**Density, electronic permittivity, bulk modulus and transverse speed of sound of crystals that contain strontium from calculation**

Covered here: 14 crystals that contain strontium, each with its density, electronic permittivity, bulk modulus and transverse speed of sound as calculated by PBEsol in VASP.

<table>
<tr><th>crystal</th><th>density (g/cm³)</th><th>electronic relative permittivity</th><th>bulk modulus (GPa)</th><th>transverse speed of sound (km/s)</th></tr>
<tr><td>BaSr2Cl6 (P-6)</td><td>3.780</td><td>3.418</td><td>41.58</td><td>2.17</td></tr>
<tr><td>BaSrMo2O8 (I-4)</td><td>4.902</td><td>3.715</td><td>67.16</td><td>2.42</td></tr>
<tr><td>Sr6GeO8 (Fm-3m)</td><td>4.846</td><td>3.748</td><td>96.40</td><td>3.45</td></tr>
<tr><td>Sr6Li2SbAsO12 (R-3)</td><td>5.206</td><td>3.758</td><td>101.94</td><td>3.22</td></tr>
<tr><td>Ba2SrSO6 (Fm-3m)</td><td>6.048</td><td>4.194</td><td>126.26</td><td>3.26</td></tr>
<tr><td>SrMo2PbO8 (I-4)</td><td>5.842</td><td>4.589</td><td>73.35</td><td>2.26</td></tr>
<tr><td>SrCa2S3 (P-3m1)</td><td>3.070</td><td>5.110</td><td>58.50</td><td>3.55</td></tr>
<tr><td>Sr2ZrTiO6 (Fm-3m)</td><td>5.276</td><td>5.350</td><td>174.55</td><td>4.36</td></tr>
<tr><td>BaSrZrTiO6 (F-43m)</td><td>5.753</td><td>5.520</td><td>172.67</td><td>4.20</td></tr>
<tr><td>SrHf2SnO6 (P4/mmm)</td><td>7.972</td><td>5.714</td><td>178.77</td><td>3.44</td></tr>
<tr><td>SrCa3Se4 (Pm-3m)</td><td>4.089</td><td>5.742</td><td>50.09</td><td>2.83</td></tr>
<tr><td>SrTe (rock salt)</td><td>4.939</td><td>6.234</td><td>35.65</td><td>2.10</td></tr>
<tr><td>Ba3SrTe4 (Pm-3m)</td><td>5.169</td><td>6.276</td><td>32.92</td><td>1.89</td></tr>
<tr><td>SrMg2As2 (P-3m1)</td><td>3.860</td><td>8.928</td><td>51.05</td><td>3.11</td></tr>
</table>

Values of transverse speed of sound range from 1.89 km/s for Ba3SrTe4 up to 4.36 km/s for Sr2ZrTiO6. As a rule, though not always, the entries with a higher transverse speed of sound also show a higher bulk modulus. Consider SrCa2S3 and Sr6Li2SbAsO12. Although the transverse speed of sound of SrCa2S3 is higher (3.55 km/s against 3.22 km/s), its bulk modulus is lower: 58.50 GPa against 101.94 GPa. Averaged over the 8 crystals that contain oxygen, the transverse speed of sound is 3.33 km/s. For the rest, it is 2.61 km/s.